### Comparing band gap and effective hole mass across crystals of space group Pmm2 that contain oxygen

The table below lists the band gap and effective hole mass of 6 crystals of space group Pmm2 that contain oxygen, and every value in it was calculated with r2SCAN in VASP. The structures used here were not relaxed with the same method but had been relaxed beforehand with PBE.

| crystal | band gap (eV) | hole mass (mₑ) |
|---|---|---|
| CsRbNa4B2O6 | 3.718 | 2.725 |
| BaTi2SnO6 | 2.034 | 1.417 |
| KScHf2O6 | 3.334 | 1.831 |
| Li2TiWO6 | 1.560 | 1.574 |
| TaAlPb2O6 | 1.943 | 0.531 |
| CsLiTa2O6 | 3.226 | 1.465 |

The effective hole mass and the band gap generally go up together here: where the effective hole mass is larger, the band gap is usually larger too. We should not expect the rule to hold for every pair. For Li2TiWO6 and BaTi2SnO6, the effective hole mass values are 1.574 mₑ and 1.417 mₑ, so Li2TiWO6 has the larger one, but the band gap values are 1.560 eV and 2.034 eV, and the band gap of Li2TiWO6 is smaller. If we sort the table by band gap, CsRbNa4B2O6 comes out on top with 3.718 eV, and Li2TiWO6 sits at the bottom with 1.560 eV.

Keep in mind that this kind of calculation does not show whether all of these crystals can be made. Some of them are known only from theory.